Below are the mean nearest-neighbour distance, ionisation energy and band gap for 9 films with (0001) faces that contain oxygen, calculated with PBE as implemented in CP2K.

| crystal | crystal structure | film | mean nearest-neighbour distance (Å) | ionisation energy (eV) | band gap (eV) |
|---|---|---|---|---|---|
| ScAl2GaO6(0001) | – | 9 Å, Sc at the surface | 1.8928 | 3.8 | 2.70 |
| Al2GaBiO6(0001) | – | 9 Å, Bi at the surface | 1.9145 | 4.3 | 3.67 |
| In2O3(0001) | R-3c | 14.6 Å | 2.1302 | 6.4 | 1.05 |
| Al2O3(0001) | R-3c | 10.8 Å | 1.8183 | 6.6 | 4.95 |
| AlGaO3(0001) | – | 9 Å, Ga at the surface | 1.8761 | 6.6 | 3.37 |
| Ga2O3(0001) | R-3c | 6.7 Å | 1.8948 | 7.2 | 2.75 |
| GeO2(0001) | P3_221 | 5.7 Å | 1.7147 | 8.3 | 1.96 |
| SiO2(0001) | P3_221 | 7.3 Å | 1.5914 | 8.6 | 3.81 |
| CO2(0001) | P3_121 | 4.6 Å | 1.3010 | 9.4 | 5.42 |

The ionisation energy spans from 3.8 eV for ScAl2GaO6(0001) up to 9.4 eV for CO2(0001). Crystals with a larger mean nearest-neighbour distance tend to have a lower ionisation energy, though the trend is not strict. The trend breaks for In2O3(0001) relative to ScAl2GaO6(0001), where a larger mean nearest-neighbour distance (2.1302 Å rather than 1.8928 Å) comes with an ionisation energy that is higher, namely 6.4 eV rather than 3.8 eV. Despite a very similar mean nearest-neighbour distance, 1.9145 Å and 1.8948 Å, the ionisation energy of Al2GaBiO6(0001) (4.3 eV) is clearly different from that of Ga2O3(0001) (7.2 eV). Averaged over the 4 entries that contain aluminium, the ionisation energy is 5.3 eV, while the remaining crystals average 8.0 eV.